### Lattice parameter a, density and formation energy of crystals of space group R3m

The table lists 7 crystals of space group R3m with their lattice parameter a, density and formation energy. Every value comes from my revPBE+D3(BJ) calculations in VASP.

| crystal | a (Å) | density (g/cm³) | formation energy (eV/atom) |
|---|---|---|---|
| In2SbAs | 4.4592 | 5.64 | -0.03 |
| Al2SbAs | 4.1552 | 4.09 | -0.14 |
| Ga2SbAs | 4.1607 | 5.47 | -0.14 |
| ZnHgTeS | 4.2356 | 6.64 | -0.31 |
| In2TeSe | 4.1740 | 5.73 | -0.33 |
| Al2TeSe | 3.8832 | 4.05 | -0.38 |
| Ga2TeSe | 3.9223 | 5.42 | -0.39 |

The lattice parameter a ranges from 3.8832 Å for Al2TeSe up to 4.4592 Å for In2SbAs. Where the density is higher, the lattice parameter a is mostly larger as well. Compare ZnHgTeS with In2SbAs. The density of ZnHgTeS is 6.64 g/cm³, that of In2SbAs 5.64 g/cm³, but the lattice parameter a of ZnHgTeS, 4.2356 Å, is smaller than that of In2SbAs, 4.4592 Å. The lattice parameter a goes up with each heavier member of the group: Al2SbAs 4.1552 Å, Ga2SbAs 4.1607 Å, In2SbAs 4.4592 Å. For the 3 crystals that contain selenium I get a mean lattice parameter a of 3.9932 Å, against 4.2527 Å for all the others.